# Longitudinal speed of sound and elastic constant C11 of crystals that contain sulfur

Listed below are 14 crystals that contain sulfur together with their longitudinal speed of sound and elastic constant C11. These values were obtained from calculations with PBEsol performed in VASP.

| crystal | structure | longitudinal speed of sound (km/s) | C11 (GPa) |
|---|---|---|---|
| WS2 | Fd-3m | 4.53 | 163.3 |
| BeCd3SeS3 | R3m | 4.47 | 100.4 |
| Cd3Se2S | P-3m1 | 4.17 | 114.8 |
| TaS4 | P4/mcc | 5.16 | 176.5 |
| LiGaS2 | R-3m | 5.73 | 148.3 |
| BaAg2S2 | P-3m1 | 3.83 | 100.7 |
| Cd2TeS | I-42d | 3.61 | 62.6 |
| PtS | rock salt | 4.29 | 318.5 |
| KLiMnS2 | I-4m2 | 4.34 | 71.5 |
| BaS | rock salt | 4.28 | 104.4 |
| WS3 | ReO3 type | 5.82 | 238.0 |
| Cd6TeS5 | P31m | 3.95 | 79.9 |
| Cd4TeSe2S | P-42m | 3.60 | 63.4 |
| Cd4TeS3 | P-4m2 | 3.85 | 85.0 |

A tendency was apparent for the longitudinal speed of sound to be higher in crystals whose elastic constant C11 was higher. A comparison of BaAg2S2 and KLiMnS2 gave a contrary result: BaAg2S2 had a higher elastic constant C11 (100.7 GPa, against 71.5 GPa for KLiMnS2), but its longitudinal speed of sound was lower (3.83 km/s, against 4.34 km/s). A further exception was PtS, which had a higher elastic constant C11 than LiGaS2 (318.5 GPa against 148.3 GPa), yet its longitudinal speed of sound of 4.29 km/s was lower than that of LiGaS2, at 5.73 km/s. The longitudinal speed of sound was highest for WS3, at 5.82 km/s, and lowest for Cd4TeSe2S, at 3.60 km/s. The calculations gave no indication of whether every crystal considered could be synthesized. Some were known only as hypothetical structures.